Crystals of the Cu3Au type: density of states near the Fermi level and Fermi velocity

This brief covers 13 crystals of the Cu3Au type. Their density of states near the Fermi level and Fermi velocity, as listed in the table, were calculated with LDA in FLEUR. All calculations start from geometries previously relaxed with PBEsol. The values of mean atomic mass derive from the composition, not from the calculations.

<table>
<tr><th>crystal</th><th>DOS within 0.2 eV of the Fermi level (states/eV per atom)</th><th>mean Fermi velocity (×10⁵ m/s)</th><th>mean atomic mass (u)</th></tr>
<tr><td>NbZn3</td><td>0.3</td><td>5.545</td><td>72.3</td></tr>
<tr><td>NbRh3</td><td>0.6</td><td>5.379</td><td>100.4</td></tr>
<tr><td>TaRh3</td><td>0.5</td><td>5.352</td><td>122.4</td></tr>
<tr><td>HfIr3</td><td>0.7</td><td>5.092</td><td>188.8</td></tr>
<tr><td>VRh3</td><td>0.6</td><td>4.858</td><td>89.9</td></tr>
<tr><td>VIr3</td><td>0.6</td><td>4.751</td><td>156.9</td></tr>
<tr><td>Mg3Sc</td><td>0.9</td><td>4.239</td><td>29.5</td></tr>
<tr><td>MnAl3</td><td>0.6</td><td>3.964</td><td>34.0</td></tr>
<tr><td>Ta3Ni</td><td>1.2</td><td>3.656</td><td>150.4</td></tr>
<tr><td>TiZn3</td><td>0.8</td><td>3.631</td><td>61.0</td></tr>
<tr><td>Zr3Al</td><td>0.7</td><td>3.394</td><td>75.2</td></tr>
<tr><td>MnPd3</td><td>1.1</td><td>2.829</td><td>93.5</td></tr>
<tr><td>Sc3In</td><td>1.8</td><td>1.792</td><td>62.4</td></tr>
</table>

Crystals with a higher Fermi velocity tend to have a lower density of states near the Fermi level. HfIr3 and MnAl3 run against this tendency. The Fermi velocity of HfIr3 is higher (5.092 ×10⁵ m/s against 3.964 ×10⁵ m/s), yet its density of states near the Fermi level is higher (0.7 states/eV per atom against 0.6 states/eV per atom). Of the crystals listed, 3 contain rhodium. Their mean Fermi velocity is 5.196 ×10⁵ m/s, while that of the others is 3.889 ×10⁵ m/s.